**Crystals that contain oxygen compared by density, formation energy and mean nearest-neighbour distance**

Here we look at 11 crystals that contain oxygen. For each one, the density, formation energy and mean nearest-neighbour distance were computed with SevenNet-0, using SevenNet, and the results are collected in the table.

```
crystal    structure  density (g/cm³)  formation energy (eV/atom)  mean nearest-neighbour distance (Å)
CeGa2PbO6        R32             7.99                     -2.0584                               2.0734
MgAl2O4          R3m             3.48                     -2.9654                               1.8807
ZrTi2GeO8       Cmm2             4.82                     -2.7340                               1.9543
SiGeO4         P-6m2             2.38                     -2.1875                               1.6413
Li3AsO4       I4/mmm             3.76                     -1.7217                               1.9249
SrCaZr2O6     P4/mmm             4.62                     -3.1566                               2.2579
ZrHf2TiO8       Pmm2             7.79                     -3.3065                               2.0388
BaTiO3          Amm2             5.69                     -3.1403                               2.0679
InAuO2      P6_3/mmc             9.26                     -1.0231                               2.1153
ScPO4       I4_1/amd             3.59                     -2.9408                               1.6573
TiGeO3           R-3             3.74                     -2.3186                               1.9762
```

- For formation energy, the table runs from -3.3065 eV/atom for ZrHf2TiO8 up to -1.0231 eV/atom for InAuO2.
- For density and formation energy, this table shows no clear relation.
- The 3 crystals that contain zirconium have a mean formation energy of -3.0657 eV/atom. For the others the mean is -2.2945 eV/atom.